**Volume per atom and density of crystals of two elements**

For 14 crystals of two elements, volume per atom and density were calculated with rSCAN, using VASP. The table gives the results. The mean atomic mass is not a calculated result. It follows from the formula.

| crystal | structure | volume per atom (Å³) | density (g/cm³) | mean atomic mass (u) |
|---|---|---|---|---|
| Li3Sb | P6_3/mmc | 19.88 | 2.98 | 35.65 |
| PdTe | NiAs type | 21.75 | 8.93 | 117.01 |
| TaGe | zinc blende | 24.70 | 8.53 | 126.79 |
| SrCl2 | fluorite | 28.37 | 3.09 | 52.84 |
| Cu2Sb | P4/nmm | 16.15 | 8.53 | 82.95 |
| Pd2Si | P6_3/mmc | 14.15 | 9.43 | 80.31 |
| Au2S | Pn-3m | 24.48 | 9.63 | 142.00 |
| CrSi2 | P6_222 | 11.62 | 5.15 | 36.06 |
| BN | zinc blende | 5.86 | 3.52 | 12.41 |
| PbS | rock salt | 26.44 | 7.51 | 119.63 |
| GaAs | rock salt | 18.90 | 6.35 | 72.32 |
| CoSi | P2_13 | 10.55 | 6.85 | 43.51 |
| W2C | P-31m | 12.39 | 16.96 | 126.56 |
| ZrRu | CsCl type | 17.29 | 9.23 | 96.15 |

W2C has the highest density in the table, 16.96 g/cm³. Li3Sb has the lowest, 2.98 g/cm³. Mean atomic mass and density tend to rise together. A higher mean atomic mass usually comes with a higher density. The tendency does not always hold. For PbS, the mean atomic mass is higher than for Pd2Si (119.63 u against 80.31 u), and still its density is lower (7.51 g/cm³ against 9.43 g/cm³). Volume per atom decides it. For PbS it is 26.44 Å³, for Pd2Si only 14.15 Å³. Because density is mean atomic mass over volume per atom, PbS ends up less dense than Pd2Si in spite of its heavier atoms. The same break shows for TaGe against ZrRu. With the higher mean atomic mass, 126.79 u against 96.15 u, TaGe still has a density that is lower, 8.53 g/cm³ against 9.23 g/cm³. More room per atom explains why TaGe falls below ZrRu in density. The volume per atom is 24.70 Å³ for TaGe and 17.29 Å³ for ZrRu. With density equal to mean atomic mass over volume per atom, this outweighs the heavier atoms of TaGe.